### A table of densities of states at the Fermi level for crystals that contain arsenic

The table below collects the densities of states at the Fermi level for 6 crystals that contain arsenic, computed with LDA in VASP. For the structures, we used ones already relaxed with PBE, a separate method from the one used here. Unlike the other columns, the mean atomic mass follows from the formula alone.

| crystal | structure | DOS at the Fermi level (states/eV per atom) | mean atomic mass (u) |
|---|---|---|---|
| BaZn2As2 | I4/mmm | 0.047 | 83.6 |
| BaPd2As2 | I4/mmm | 0.430 | 100.0 |
| BaNi2As2 | I4/mmm | 0.772 | 80.9 |
| BaCo2As2 | I4/mmm | 0.794 | 81.0 |
| RbBaFe4As4 | Cmmm | 0.890 | 74.6 |
| CsRbFe4As4 | Cmmm | 0.989 | 74.1 |

There's a trend here: go to a higher density of states at the Fermi level and the mean atomic mass tends to be lower. Take BaPd2As2 and BaZn2As2, though. The density of states at the Fermi level of BaPd2As2 is higher, 0.430 states/eV per atom to 0.047 states/eV per atom, but its mean atomic mass, at 100.0 u, is higher than the 83.6 u of BaZn2As2. Nothing in the table has a density of states at the Fermi level above that of CsRbFe4As4, 0.989 states/eV per atom, or below that of BaZn2As2, 0.047 states/eV per atom.